Calculated with PBEsol in VASP 6.6.1, the maximum atomic spin moment and maximum gap near the Fermi level of 12 point defects in crystals that contain zirconium are collected in the table below.

```
crystal       crystal structure                                                             defect  max. spin moment of an atom (μB)  max. gap near the Fermi level (eV)
ZrTiO4                    I-4m2  Bi-doped, −1% biaxial strain in the (001) plane, cell of 30 atoms                             0.179                                 1.3
ZrHf3O8                   I-42m                                         Bi-doped, cell of 24 atoms                             0.172                                 3.2
BaZr2PbO6                  Pmm2                                         Bi-doped, cell of 40 atoms                             0.273                                 2.7
ZrHfN2Cl2                     –                                  In-doped, sheet, cell of 24 atoms                             0.414                                 1.6
ZrO2                     Pca2_1                                         Sb-doped, cell of 48 atoms                             0.262                                 1.8
ZrSiO4                 I4_1/amd                                          H-doped, cell of 36 atoms                             0.284                                 4.1
Zr3GeO8                   I-42m                                          V-doped, cell of 24 atoms                             1.025                                 1.1
Zr3Ti2Pb5O15                 Cm                                         Al-doped, cell of 25 atoms                             0.199                                 1.5
Zr2WMoO10                    Cm                                                              10% N                             0.397                                 0.4
ZrSi3O8                      P3                         Si vacancy (site 3 of 3), cell of 35 atoms                             0.484                                 3.2
Zr3HfO8                    Pmm2                                          V-doped, cell of 24 atoms                             0.931                                 2.1
ZrHfO4                   P2_1/c                                       Zr vacancy, cell of 35 atoms                             0.439                                 3.7
```

Sorting by maximum atomic spin moment does not bring the maximum gaps near the Fermi level into any recognisable pattern. At the top of the maximum gap near the Fermi level range sits H-doped ZrSiO4 with 4.1 eV. At the bottom is Zr2WMoO10 with 10% N with 0.4 eV.